Calculated here with PET-MAD-S 1.6 in UPET: volume per atom and formation energy of 9 crystals that contain phosphorus, one row per crystal.

```
crystal,volume per atom (Å³),formation energy (eV/atom)
In4Sb2AsP (P-42m),30.799,-0.2688
LaP (rock salt),27.353,-1.8198
Ga4InSb3P2 (R3m),26.447,-0.2758
AlIn3AsP3 (R3m),24.934,-0.4447
Zn2Sn2AsP3 (C2),23.293,-0.2757
Ga2InP3 (R3),21.998,-0.4383
AlGa4P5 (I-4),20.294,-0.5635
Al2InBP4 (P3m1),19.520,-0.3071
B2SbP (R3m),14.722,0.0611
```

For this set, volume per atom shows no obvious dependence on formation energy. Range of volume per atom: from 14.722 Å³ for B2SbP up to 30.799 Å³ for In4Sb2AsP.